Calculated volume per atom and density of crystals that contain selenium

The table lists the volume per atom and density of 13 crystals that contain selenium, as calculated with optB88-vdW in CP2K 2026.2. The mean atomic mass listed in the table is obtained from the formula alone.

```
crystal       structure  volume per atom (Å³)  mean atomic mass (u)  density (g/cm³)
W2Te3Se          P2_1/m                26.308                 138.2              8.7
Hf5Se8S2          P-3m1                24.991                 105.9              7.0
RuSe2         CdI2 type                20.454                  86.3              7.0
Nb2WMoSe8          Pmm2                22.338                  91.4              6.8
WSn2Se6            C2/m                25.972                  99.5              6.4
Ge3PbSe2S2         Imm2                24.747                  80.9              5.4
GaCuSe2           I-42d                23.018                  72.8              5.3
NaAgSe           P4/nmm                22.264                  69.9              5.2
ZnSe        zinc blende                23.829                  72.2              5.0
TiSnSeS3           P3m1                21.929                  57.0              4.3
ZnSnSeS           P-6m2                30.562                  73.8              4.0
SeS2                 C2                24.832                  47.7              3.2
SiSeS              Ima2                26.757                  46.4              2.9
```

Crystals with a higher mean atomic mass tend to have a higher density as well. An exception is formed by ZnSnSeS and NaAgSe: ZnSnSeS has the higher mean atomic mass (73.8 u against 69.9 u), yet its density is lower (4.0 g/cm³ against 5.2 g/cm³). ZnSnSeS has the heavier atoms, yet it is less dense than NaAgSe. The reason is the volume per atom, which is 30.562 Å³ for ZnSnSeS and 22.264 Å³ for NaAgSe.